With PET-OMat-S in UPET, the elastic constant C33, elastic constant C13 and transverse speed of sound were calculated for 10 crystals that contain tantalum, and the table collects the results.

| crystal | C33 (GPa) | C13 (GPa) | transverse speed of sound (km/s) |
|---|---|---|---|
| Ta5MoN6 (P-6m2) | 734.34 | 180.69 | 3.844 |
| ZrTa2N3 (P-3m1) | 330.43 | 261.30 | 2.560 |
| TaP (WC type) | 439.27 | 135.83 | 3.365 |
| Ta3WN4 (P-6m2) | 704.89 | 185.28 | 3.680 |
| TiTaCo9W (P3m1) | 439.60 | 105.80 | 3.295 |
| TiTaSi2 (R-3m) | 141.87 | 118.07 | 2.241 |
| Ta2NbRu3 (P4/mmm) | 303.10 | 188.27 | 2.349 |
| HfTaC2 (P4/mmm) | 598.06 | 111.80 | 3.783 |
| Ta2PtO6 (P4_2/mnm) | 293.97 | 151.46 | 2.578 |
| TaSi5C6 (P31m) | 393.31 | 97.68 | 5.185 |

In the table, the highest transverse speed of sound belongs to TaSi5C6 (5.185 km/s) and the lowest transverse speed of sound to TiTaSi2 (2.241 km/s). On the whole, the elastic constant C33 rises with the transverse speed of sound, though not in every case. An exception is TaSi5C6: its transverse speed of sound is higher than that of Ta3WN4 (5.185 km/s against 3.680 km/s), yet its elastic constant C33 is lower (393.31 GPa against 704.89 GPa).